### Data on formation energy and mean nearest-neighbour distance for crystals that contain tantalum

The table lists the formation energy and mean nearest-neighbour distance of 7 crystals that contain tantalum, calculated with r2SCAN in VASP 6.6.1.

| crystal | structure | formation energy (eV/atom) | mean nearest-neighbour distance (Å) |
|---|---|---|---|
| TiTaMo2 | Heusler | −0.11 | 2.76 |
| K2TaSbO6 | P4/mmm | −2.37 | 2.15 |
| Ta5Pt3Si8 | Pm | −0.38 | 2.48 |
| HfTa4W2C7 | R3m | −0.53 | 2.22 |
| Ta3Nb3Al4 | Amm2 | −0.29 | 2.59 |
| ZrTaSi | Ima2 | −0.68 | 2.67 |
| ScHf2TaO8 | I-4 | −3.65 | 2.00 |

The highest formation energy belongs to TiTaMo2 (−0.11 eV/atom), the lowest to ScHf2TaO8 (−3.65 eV/atom). Crystals with a higher formation energy tend to have a larger mean nearest-neighbour distance as well. The trend does not hold for Ta5Pt3Si8 and ZrTaSi. Although the formation energy of Ta5Pt3Si8 is higher (−0.38 eV/atom versus −0.68 eV/atom), its mean nearest-neighbour distance, 2.48 Å, is smaller than that of ZrTaSi, 2.67 Å.

Some of the crystals considered here are hypothetical, and calculations of this type cannot show whether they can be prepared.